Calculated lattice parameter a and density of states near the Fermi level for crystals of space group I4/mmm that contain aluminium

Calculations with PBE in ABINIT provide the lattice parameter a and density of states near the Fermi level of 7 crystals of space group I4/mmm that contain aluminium, which are given in the table below.

| crystal | a (Å) | DOS within 0.2 eV of the Fermi level (states/eV per atom) |
|---|---|---|
| TaAl3 | 3.857 | 0.2 |
| Al2Pb | 3.244 | 0.5 |
| Al3W | 3.841 | 0.7 |
| Al3Mo | 3.805 | 0.8 |
| Al3W2 | 3.355 | 0.5 |
| Al3Mo2 | 3.340 | 0.5 |
| Al3Ru2 | 3.102 | 0.3 |

The largest lattice parameter a is found for TaAl3 and the smallest for Al3Ru2. In this table, the lattice parameter a and the density of states near the Fermi level show no clear relation. TaAl3 (lattice parameter a 3.857 Å, density of states near the Fermi level 0.2 states/eV per atom) and Al3W (lattice parameter a 3.841 Å, density of states near the Fermi level 0.7 states/eV per atom) agree closely in the first property and differ clearly in the second.